A comparison of volume per atom and band gap among crystals that contain zinc

The table below lists the volume per atom and band gap of 10 crystals that contain zinc, calculated with PBEsol in Quantum ESPRESSO 7.5. The mean atomic mass is not a calculated result. It follows directly from the chemical formula.

| crystal | structure | volume per atom (Å³) | mean atomic mass (u) | band gap (eV) |
|---|---|---|---|---|
| Mg3Zn2S5 | Immm | 16.74 | 36.40 | 1.258 |
| ZnCdO2 | I4_1/amd | 11.43 | 52.45 | 0.000 |
| Mg3ZnO4 | Pmm2 | 11.13 | 25.29 | 1.823 |
| ZnBeSe2 | I-42d | 19.39 | 58.08 | 2.520 |
| Hf4ZnAu | C2/m | 19.42 | 162.72 | 0.000 |
| ZnSiO3 | Pnma | 8.30 | 28.29 | 3.800 |
| MnZnTe2 | P-3m1 | 22.81 | 93.88 | 0.000 |
| Rb2BaZnF6 | P4/mmm | 20.29 | 48.76 | 3.940 |
| MgZn3Hg2Te6 | Cm | 30.99 | 115.60 | 0.384 |
| Sr2Zn4InTl | R-3m | 21.98 | 94.50 | 0.000 |

In this set, a larger volume per atom generally comes with a higher mean atomic mass, although the relation is not strict. The rule does not hold for every pair. Although MnZnTe2 has the larger volume per atom (22.81 Å³, compared with 19.42 Å³ for Hf4ZnAu), its mean atomic mass of 93.88 u is lower than the 162.72 u of Hf4ZnAu. With almost equal volume per atom, 19.39 Å³ for ZnBeSe2 and 19.42 Å³ for Hf4ZnAu, the two crystals still differ clearly in mean atomic mass: 58.08 u and 162.72 u. Among the crystals that contain oxygen, 3 in number, the mean volume per atom is 10.29 Å³, against 21.66 Å³ among the others. The largest volume per atom in the table, 30.99 Å³, is found for MgZn3Hg2Te6. At the other end, ZnSiO3 has the smallest volume per atom, 8.30 Å³.